# Calculated formation energy, mean nearest-neighbour distance, density and density of states near the Fermi level of crystals of space group C2/m

Here we list 11 crystals of space group C2/m together with their formation energy, mean nearest-neighbour distance, density and density of states near the Fermi level. The values are results of LDA calculations that we run in SIESTA.

```
crystal,formation energy (eV/atom),mean nearest-neighbour distance (Å),density (g/cm³),DOS within 0.2 eV of the Fermi level (states/eV per atom)
CdNiPt2,-0.1332,2.64,16.261,0.958
TiTa2W2C5,-0.5063,2.14,13.497,0.335
Hf2NbWC4,-0.7373,2.21,12.735,0.310
Ni3Sn4,-0.2080,2.55,9.024,0.387
ZrNb3N4,-1.8345,2.16,8.236,0.315
BaBiO3,-2.2449,2.26,8.066,0.094
Zr2CN,-1.7458,2.28,7.143,0.255
TaNbAl6,-0.3911,2.68,5.941,0.131
Al4CuRh,-0.4284,2.59,5.548,0.292
YCI,-1.1407,2.24,5.450,0.277
Li2N3,-0.2639,1.61,2.183,0.082
```

Crystals with a higher density mostly have a higher density of states near the Fermi level as well. Compare BaBiO3 with Al4CuRh: BaBiO3 has the higher density, 8.066 g/cm³ against 5.548 g/cm³, while its density of states near the Fermi level of 0.094 states/eV per atom is lower than the 0.292 states/eV per atom of Al4CuRh.